**Densities of states near the Fermi level of crystals of four elements**

We calculated densities of states near the Fermi level for 7 crystals of four elements with SCAN+rVV10, using VASP, and put the results in the table below. Before any of this, the crystal structures were relaxed using r2SCAN. The mean atomic mass is fixed by the formula alone and isn't an output of the calculations.

| crystal | mean atomic mass (u) | DOS within 0.2 eV of the Fermi level (states/eV per atom) |
|---|---|---|
| ZrTaAlC (P-6m2) | 77.79 | 0.36 |
| TiTaAlC (P-6m2) | 66.95 | 0.33 |
| Ba2Cu2AsP (P-6m2) | 84.61 | 0.10 |
| ZnCu2PbSe4 (I-42m) | 89.44 | 0.28 |
| TaAlMoC (P-6m2) | 78.97 | 0.40 |
| Al4Co2RhRu (I4/mmm) | 53.72 | 0.24 |
| HfTaAlC (P-6m2) | 99.61 | 0.32 |

Between density of states near the Fermi level and mean atomic mass there's no clear relation in this table. If you split off the 4 crystals that contain tantalum, their average density of states near the Fermi level is 0.35 states/eV per atom, compared with 0.21 states/eV per atom for the others.